The table below lists the calculated mean nearest-neighbour distance and surface energy of 6 films with (001) faces, obtained with PET-OMAD-S in UPET.

```
crystal	crystal structure	film	mean nearest-neighbour distance (Å)	surface energy (J/m²)
PbSe(001)	rock salt	9.4 Å	2.9652	0.281
MgSe(001)	rock salt	10.9 Å	2.6611	0.363
NaCl(001)	rock salt	11.2 Å	2.7809	0.167
NbPS(001)	Immm	17.9 Å	2.4429	1.417
Ga(001)	Cmce	13.4 Å	2.4741	0.671
AlPt(001)	P2_13	7.3 Å	2.5256	1.553
```

Of all entries, PbSe(001) shows the largest mean nearest-neighbour distance, 2.9652 Å, and NbPS(001) the smallest, 2.4429 Å. There is a general trend for the mean nearest-neighbour distance to be smaller where the surface energy is higher. Still, there are departures from the trend, such as PbSe(001) and NaCl(001). Here PbSe(001) has the higher surface energy, at 0.281 J/m² against 0.167 J/m², while its mean nearest-neighbour distance is larger, at 2.9652 Å against 2.7809 Å.